Formation energy, density and mean nearest-neighbour distance of crystals of space group Imma

For 12 crystals of space group Imma I have put together the formation energy, density and mean nearest-neighbour distance below. None of these numbers are measured. They come from r2SCAN calculations run in VASP 6.6.1. The mean atomic mass is not a result of the calculations. It follows directly from the formula.

| crystal | formation energy (eV/atom) | mean atomic mass (u) | density (g/cm³) | mean nearest-neighbour distance (Å) |
|---|---|---|---|---|
| TiSnO3 | -2.411 | 43 | 5.9 | 2.0677 |
| MgZnO2 | -2.301 | 30 | 5.3 | 2.1075 |
| TiNbN2 | -1.573 | 42 | 6.9 | 2.1425 |
| HfTiSe4 | -1.410 | 90 | 6.2 | 2.5938 |
| GeSnSe4 | -0.265 | 85 | 5.6 | 2.6067 |
| SnSeS | -0.453 | 77 | 5.0 | 2.6300 |
| HfSnSe4 | -0.936 | 102 | 6.3 | 2.6870 |
| GeSn3Se4 | -0.329 | 93 | 5.6 | 2.6891 |
| GaInAs2 | -0.067 | 84 | 6.6 | 2.7188 |
| In2PTe | -0.121 | 97 | 5.8 | 2.7639 |
| SrPdPt | -0.817 | 130 | 10.7 | 2.9222 |
| CaAlIn | -0.389 | 61 | 4.2 | 3.0582 |

Of the crystals in the table, GaInAs2 has the highest formation energy (-0.067 eV/atom) and TiSnO3 the lowest formation energy (-2.411 eV/atom). The formation energy and the mean nearest-neighbour distance mostly move together in this table, with a higher formation energy usually meaning a larger mean nearest-neighbour distance. An example that does not fit is GeSnSe4, whose formation energy of -0.265 eV/atom is higher than the -0.817 eV/atom of SrPdPt, while its mean nearest-neighbour distance, at 2.6067 Å, is smaller than the 2.9222 Å of SrPdPt. The 3 crystals that contain titanium have a mean formation energy of -1.798 eV/atom, the others one of -0.631 eV/atom.